This table contains 17 films with (110) faces with their surface energy, work function, mean nearest-neighbour distance and density of states near the Fermi level, calculated with r2SCAN in the unnamed code.

```
crystal        crystal structure    film  surface energy (J/m²)  work function (eV)  mean nearest-neighbour distance (Å)  DOS within 0.2 eV of the Fermi level (states/eV per atom)
Ti(110)                      fcc   5.7 Å                   2.04               3.280                                 2.72                                                      1.393
MgSc(110)              CsCl type  15.1 Å                   1.18               3.853                                 3.09                                                      1.296
CuSe(110)            zinc blende   5.7 Å                   0.56               5.820                                 2.30                                                      1.164
FeNi(110)                 P4/mmm   3.5 Å                   2.52               4.559                                 2.42                                                      1.032
IrO2(110)                   Pa-3   6.9 Å                   2.25               5.324                                 1.93                                                      0.616
ZrOs(110)              CsCl type  11.6 Å                   2.57               4.391                                 2.77                                                      0.613
Sn(110)                      fcc   8.5 Å                   0.31               4.101                                 3.15                                                      0.596
TiNiGe2(110)              Pmn2_1   9.8 Å                   0.75               4.521                                 2.42                                                      0.578
WO2(110)                P4_2/mnm   3.5 Å                   1.65               5.743                                 1.96                                                      0.509
TiSiGe(110)                 F222   6.3 Å                   1.58               4.728                                 2.46                                                      0.426
Y4TaN5(110)                   I4  10.5 Å                   1.88               2.580                                 2.21                                                      0.387
HfTaNbC3(110)               I4mm   4.5 Å                   1.85               3.144                                 2.17                                                      0.367
Li2PtSb(110)               F-43m  13.5 Å                   0.71               4.102                                 2.64                                                      0.327
Au(110)                      fcc  17.2 Å                   1.10               5.011                                 2.86                                                      0.283
Li2GaAu(110)               F-43m   8.7 Å                   0.87               3.916                                 2.60                                                      0.243
FeSi(110)              CsCl type  17.4 Å                   1.85               4.974                                 2.33                                                      0.238
TiRu2Si(110)             Heusler  18.9 Å                   2.69               4.331                                 2.55                                                      0.225
```

There is no evident relation between density of states near the Fermi level and mean nearest-neighbour distance among these crystals. Among the crystals listed, density of states near the Fermi level is highest for Ti(110) and lowest for TiRu2Si(110), with 1.393 states/eV per atom and 0.225 states/eV per atom respectively. The 3 crystals that contain silicon have a mean density of states near the Fermi level of 0.296 states/eV per atom. For the others, the mean is 0.672 states/eV per atom.